**A table of net spin moment per atom and degree of spin polarisation near the Fermi level for crystals of two elements**

We calculated the net spin moment per atom and degree of spin polarisation near the Fermi level for 13 crystals of two elements and collected the results in the table below. The method was LDA, and the program was PySCF. The structures used here came from an earlier relaxation with PBEsol. We did not calculate the mean atomic mass. It came straight from the formula of each crystal.

\begin{tabular}{lrrrr}
\hline
crystal & structure & net moment per atom (μB) & degree of spin polarisation (\%) & mean atomic mass (u) \\
\hline
CrS & NiAs type & 1.240 & 2 & 42.0 \\
FeCu & P4/mmm & 1.329 & 63 & 59.7 \\
GdCd & CsCl type & 3.901 & 17 & 134.8 \\
Ni3Pt & Cu3Au type & 0.598 & 66 & 92.8 \\
HoBi & rock salt & 1.969 & 98 & 187.0 \\
GdAg & CsCl type & 3.816 & 28 & 132.6 \\
CoW & R-3m & 0.243 & 12 & 121.4 \\
TmSb & rock salt & 0.816 & 91 & 145.3 \\
Fe3Ge & Cu3Au type & 1.605 & 58 & 60.0 \\
GdAl2 & cubic Laves & 2.501 & 12 & 70.4 \\
MnRh & CsCl type & 2.035 & 80 & 78.9 \\
FeO & NiAs type & 1.966 & 45 & 35.9 \\
AlCo & R-3m & 0.343 & 39 & 43.0 \\
\hline
\end{tabular}

Sorting the crystals by mean atomic mass did not put the net spin moment per atom in any clear order.